Below you will find 9 crystals that contain copper with their elastic constant C11 and effective electron mass, all of them computed with PBE in GPAW 26.7.0.

\begin{tabular}{lrr}
\hline
crystal & C11 (GPa) & electron mass (mₑ) \\
\hline
Cu2O (Pn-3m) & 127.67 & 0.92 \\
YCuS2 (I-42d) & 64.54 & 0.88 \\
Cu3AgSO (R3m) & 60.51 & 0.70 \\
Al2CuAgO4 (P-6m2) & 281.13 & 0.65 \\
CuCl (zinc blende) & 56.92 & 0.22 \\
CuInS2 (R-3m) & 71.98 & 0.20 \\
Ca2GaCuSe4 (I-42m) & 45.66 & 0.19 \\
CuAgBr2 (R3m) & 41.28 & 0.14 \\
CuBr (zinc blende) & 51.29 & 0.13 \\
\hline
\end{tabular}

Looking down the columns, the crystals with the higher elastic constant C11 usually also have the larger effective electron mass. Compare Al2CuAgO4 and YCuS2: the elastic constant C11 is higher for Al2CuAgO4 (281.13 GPa, against 64.54 GPa), but the effective electron mass is smaller (0.65 mₑ, against 0.88 mₑ).

The lowest elastic constant C11 belongs to CuAgBr2, at 41.28 GPa. The highest belongs to Al2CuAgO4, at 281.13 GPa. On average, the elastic constant C11 is 156.44 GPa for the 3 crystals that contain oxygen and 55.28 GPa for the remaining ones.